Calculated band gap and mean nearest-neighbour distance for films that contain gallium

For 7 films that contain gallium we computed the band gap and mean nearest-neighbour distance with PBE in GPAW 26.7.0, and the results are collected in the table.

```
crystal             crystal structure                    film  band gap (eV)  mean nearest-neighbour distance (Å)
Li5Ga5Te8S2(11-20)                  –  11 Å, S at the surface          0.774                               2.4807
Li3GaIn(11-20)                    R3m                   4.6 Å          0.000                               2.7341
LiGa2Ru(110)                  Heusler                   6.4 Å          0.000                               2.5885
V2Ga5(100)                     P4/mbm                  13.5 Å          0.000                               2.6200
GaAs(110)                           –  8 Å, As at the surface          0.982                               2.4689
GaAlAs2(11-20)                   P3m1                   6.1 Å          0.938                               2.4650
Al2Ga(001)                       Immm                  17.4 Å          0.000                               2.8482
```

- Sorted from the largest mean nearest-neighbour distance to the smallest mean nearest-neighbour distance, the list starts with Al2Ga(001) at 2.8482 Å and ends with GaAlAs2(11-20) at 2.4650 Å.
- There is a tendency in the table: a larger mean nearest-neighbour distance mostly comes with a smaller band gap.
- The tendency does not hold for GaAs(110) and GaAlAs2(11-20). The mean nearest-neighbour distance of GaAs(110) is larger, 2.4689 Å compared with 2.4650 Å, but its band gap, 0.982 eV, is larger than that of GaAlAs2(11-20), 0.938 eV.